We calculated the maximum atomic spin moment and maximum gap near the Fermi level of 13 point defects in crystals that contain indium with HSE06, using VASP 6.6.1, and collected the results in the table below. Before the calculations, each structure was relaxed with PBE.

\begin{tabular}{lrrrr}
\hline
crystal & crystal structure & defect & max. spin moment of an atom (μB) & max. gap near the Fermi level (eV) \\
\hline
GaInN2 & P3m1 & Ga vacancy (site 3 of 3), cell of 35 atoms & 0.53 & 0.35 \\
Al2Ga3InP6 & P3m1 & P vacancy (site 4 of 6), cell of 35 atoms & 0.12 & 0.37 \\
GaInSb2 & P-4m2 & Ru-doped, cell of 32 atoms & 0.04 & 0.38 \\
GaInAs2 & P3m1 & As-on-Ga antisite, cell of 36 atoms & 0.00 & 0.58 \\
In2AsP & R3m & P vacancy, cell of 27 atoms & 0.07 & 0.80 \\
AlIn3P4 & Pmm2 & Al vacancy, cell of 31 atoms & 0.28 & 0.94 \\
InN & wurtzite & 25\% Eu & 5.96 & 1.12 \\
AlInS3 & R3c & Sn-doped, cell of 30 atoms & 0.26 & 1.20 \\
InP & zinc blende & P vacancy, cell of 31 atoms & 0.02 & 1.26 \\
GaInCu2O4 & P-3m1 & Cu vacancy, cell of 31 atoms & 0.20 & 1.37 \\
Al2GaInO6 & R3 & Pb-doped, cell of 40 atoms & 0.27 & 1.76 \\
ScZnInO4 & Imma & In vacancy, cell of 27 atoms & 0.47 & 2.32 \\
AlInO3 & R32 & 25\% Cd & 0.15 & 2.98 \\
\hline
\end{tabular}

Knowing the maximum gap near the Fermi level of a crystal in this table says little about its maximum atomic spin moment. The mean maximum gap near the Fermi level is 2.11 eV among the 4 crystals that contain oxygen and 0.78 eV among the others. The largest maximum gap near the Fermi level belongs to AlInO3 with 25% Cd (2.98 eV), the smallest maximum gap near the Fermi level to the Ga vacancy in GaInN2 (0.35 eV).